Calculated change in volume per atom, gap between filled and empty levels and maximum atomic spin moment of point defects in crystals that contain germanium

Below are 6 point defects in crystals that contain germanium. For each, change in volume per atom, gap between filled and empty levels and maximum atomic spin moment were calculated with r2SCAN, using the unnamed code.

```
crystal     crystal structure                      defect  change in volume (%)  gap between filled and empty levels (eV)  max. spin moment of an atom (μB)
ZnAg2GeTe4                I-4   V-doped, cell of 32 atoms                 −0.31                                     0.000                              1.72
Ge                    diamond  Re-doped, cell of 32 atoms                  0.01                                     0.000                              0.57
SiGe              zinc blende  Nb-doped, cell of 54 atoms                  0.95                                     0.000                              0.69
Ge3N4                  P6_3/m  Li-doped, cell of 42 atoms                  1.01                                     0.276                              0.63
Si2GeN4                  Imma   C-doped, cell of 28 atoms                  1.21                                     0.090                              0.33
GeSnSeS3                   P1  Br-doped, cell of 36 atoms                  2.20                                     0.627                              0.16
```

Crystals with a larger gap between filled and empty levels mostly have a larger change in volume per atom as well. Li-doped Ge3N4 does not follow this. Its gap between filled and empty levels is larger than that of C-doped Si2GeN4, 0.276 eV against 0.090 eV. Yet its change in volume per atom is smaller: 1.01 % against 1.21 %.